### Lead-doped crystals that contain oxygen, calculated maximum gap near the Fermi level and maximum atomic spin moment

The table below holds maximum gap near the Fermi level and maximum atomic spin moment for 9 lead-doped crystals that contain oxygen. All values were calculated with PBE using SIESTA 5.4.2. Before the runs, all structures had been relaxed with PBEsol.

| crystal | crystal structure | defect | max. gap near the Fermi level (eV) | max. spin moment of an atom (μB) |
|---|---|---|---|---|
| AlGaIn2O6 | P-6m2 | Pb-doped, cell of 30 atoms | 0.9 | 0.218 |
| AlInO3 | R32 | Pb-doped, cell of 40 atoms | 1.2 | 0.217 |
| AlBiO3 | R3c | Pb-doped, cell of 40 atoms | 1.2 | 0.238 |
| Sc2GaInO6 | R3 | Pb-doped, cell of 40 atoms | 1.6 | 0.241 |
| AlGaO3 | C2/m | Pb-doped, cell of 30 atoms | 1.6 | 0.236 |
| ScInSi2O7 | C2 | Pb-doped, cell of 44 atoms | 2.4 | 0.259 |
| LiNbO3 | R-3 | Pb-doped, cell of 40 atoms | 2.4 | 0.340 |
| LaBiO3 | R3c | Pb-doped, cell of 30 atoms | 2.6 | 0.214 |
| Lu2O3 | P-3m1 | Pb-doped, −1.5% biaxial strain in the (0001) plane, cell of 30 atoms | 3.0 | 0.223 |

In this set, maximum gap near the Fermi level does not follow maximum atomic spin moment in any clear way.